Each row gives one of 13 crystals of three elements, with the density, band gap, net spin moment per atom and volume per atom calculated with PBEsol+U in VASP 6.6.1.

```
crystal	structure	density (g/cm³)	band gap (eV)	net moment per atom (μB)	volume per atom (Å³)
ZnCoF4	Cmmm	4.944	3.025	0.500	11.21
Be3CoO4	I-42m	3.915	3.295	0.375	7.95
Mg2NiO3	Immm	4.741	3.973	0.000	9.07
SrTi3O6	P4/mmm	4.622	0.858	0.200	11.76
Eu2TeS	P4/mmm	6.339	0.202	3.500	30.36
YTiSi	P4/nmm	4.573	0.000	0.000	19.96
VAlS3	R32	3.323	0.349	0.400	17.40
BaMnO3	P6_3/mmc	5.892	1.723	0.600	13.54
Cr2CdSe4	spinel	5.605	0.287	0.857	22.53
MgCoF4	Cmmm	3.938	3.017	0.500	11.19
NaCrSe2	R-3m	4.658	0.461	0.750	20.76
CrPbO3	cubic perovskite	8.948	0.000	0.401	11.40
MnCdTe2	P-4m2	5.274	0.805	1.250	33.26
```

As a rule, the volume per atom is larger where the net spin moment per atom is larger, with some exceptions. Compared with YTiSi, MgCoF4 has the larger net spin moment per atom (0.500 μB against 0.000 μB) and still the smaller volume per atom (11.19 Å³ against 19.96 Å³).